# Results for crystals of space group Pm that contain germanium: transverse speed of sound, shear modulus and volume per atom

My calculations with MACE-MPA-0 in MACE 0.3.16 gave the transverse speed of sound, shear modulus and volume per atom of the 9 crystals of space group Pm that contain germanium shown in the table.

| crystal | transverse speed of sound (km/s) | shear modulus (GPa) | volume per atom (Å³) |
|---|---|---|---|
| Ni2Ru2Si3Ge | 3.43 | 87 | 13.36 |
| Co3NiSiGe | 3.15 | 83 | 11.14 |
| PdIr3SiGe3 | 2.35 | 68 | 15.70 |
| Ni2PdPtSi3Ge | 2.79 | 67 | 13.89 |
| CoPt3Si2Ge2 | 2.34 | 64 | 15.07 |
| TiNi3Si3Ge | 2.87 | 49 | 13.35 |
| Pd5Pt3Ge8 | 1.99 | 42 | 16.61 |
| Si4Ge3Sn3PbC5 | 2.42 | 33 | 17.46 |
| Zn3Ag3GeSn | 0.94 | 7 | 18.18 |

The volume per atom ranges from 11.14 Å³ for Co3NiSiGe to 18.18 Å³ for Zn3Ag3GeSn. There is a rough trend in the table. The crystals with a higher transverse speed of sound usually have a smaller volume per atom.

For Si4Ge3Sn3PbC5 and CoPt3Si2Ge2, the relation is reversed. The transverse speed of sound of Si4Ge3Sn3PbC5 is higher (2.42 km/s against 2.34 km/s), but its volume per atom is larger (17.46 Å³ against 15.07 Å³). If I only take the 4 crystals that contain nickel, the mean volume per atom is 12.94 Å³. The other crystals give a mean of 16.60 Å³. Calculations like these do not show whether all of these crystals can actually be made, and some of them exist only on paper.